# Computed ionisation energy and mean nearest-neighbour distance for single layers

Listed below are the ionisation energy and mean nearest-neighbour distance of 8 single layers, as calculated with PBE in Quantum ESPRESSO 7.5.

\begin{tabular}{lrr}
\hline
crystal & ionisation energy (eV) & mean nearest-neighbour distance (Å) \\
\hline
Hf2TiSe3S3 & 5.63 & 2.523 \\
Sn2BrN & 5.43 & 2.392 \\
Bi2S3 & 6.47 & 2.797 \\
Bi6Te6Se2S & 5.47 & 3.065 \\
SbAsN2 & 4.87 & 1.961 \\
PbO & 4.52 & 2.349 \\
LiBiCl4 & 7.55 & 2.689 \\
InB2N3 & 5.22 & 1.568 \\
\hline
\end{tabular}

Of all entries, Bi6Te6Se2S has the largest mean nearest-neighbour distance (3.065 Å) and InB2N3 the smallest (1.568 Å). Sorting by mean nearest-neighbour distance brings out a trend: the ionisation energy is mostly higher where the mean nearest-neighbour distance is larger, even if not in every case. Against this tendency, Bi6Te6Se2S has a larger mean nearest-neighbour distance than LiBiCl4 (3.065 Å against 2.689 Å) but a lower ionisation energy (5.47 eV against 7.55 eV).